Computed ionisation energy, band gap and electron affinity for films that contain gold

This table covers 9 films that contain gold. For each it gives ionisation energy, band gap and electron affinity, as calculated with PBEsol using Quantum ESPRESSO 7.5.

```
crystal         crystal structure    film  ionisation energy (eV)  band gap (eV)  electron affinity (eV)
GaAuO3(010)                    Cc  18.8 Å                    6.32          1.339                   4.978
AuBiO3(010)                  Ama2   6.6 Å                    5.46          1.124                   4.339
InAuSe2(11-20)                R3m   6.5 Å                    4.96          0.377                   4.582
AuAsTe2(11-20)               P3m1   4.7 Å                    4.90          0.239                   4.657
AlAuO2(11-20)                R-3m   4.3 Å                    4.80          0.823                   3.975
InAuSb2(11-20)               P3m1   6.4 Å                    4.76          0.199                   4.561
InAuTe2(11-20)                R3m   6.8 Å                    4.75          0.235                   4.519
RbAuS(100)                   Cmcm  13.2 Å                    4.32          1.855                   2.470
RbAuTe(001)                  Pmma  21.6 Å                    3.50          0.826                   2.673
```

Where the electron affinity is larger, the ionisation energy is mostly higher as well. AuAsTe2(11-20) and AuBiO3(010) go against this. The electron affinity of AuAsTe2(11-20) is larger, 4.657 eV against 4.339 eV. Yet its ionisation energy is lower, 4.90 eV against 5.46 eV. The electron affinity is largest for GaAuO3(010) (4.978 eV) and smallest for RbAuS(100) (2.470 eV).